This table holds the layer spacing and interlayer binding energy for 8 sheets that contain selenium. None of it is measured: the numbers were computed with PBE+D3(BJ), using the unnamed plane-wave code.

| crystal | form | layer spacing (Å) | binding energy of the two layers (J/m²) |
|---|---|---|---|
| BiSbSe3 | parallel, Se over a deeper Se | 9.47 | 0.40 |
| ZnSnSe2 | turned 180°, Se over Se | 8.53 | 0.21 |
| InSe | parallel, Se over In | 8.33 | 0.30 |
| GaInSe2 | turned 180°, Se over a hollow | 8.10 | 0.30 |
| GaSe | turned 180°, Se over Ga | 7.99 | 0.29 |
| HfSe2 | parallel, Se over Se | 6.70 | 0.28 |
| GeSeS | turned 180°, Se over S | 6.60 | 0.21 |
| WSeS | parallel, S over a hollow | 6.26 | 0.54 |

In this table, the interlayer binding energy and the layer spacing show no clear relation to each other.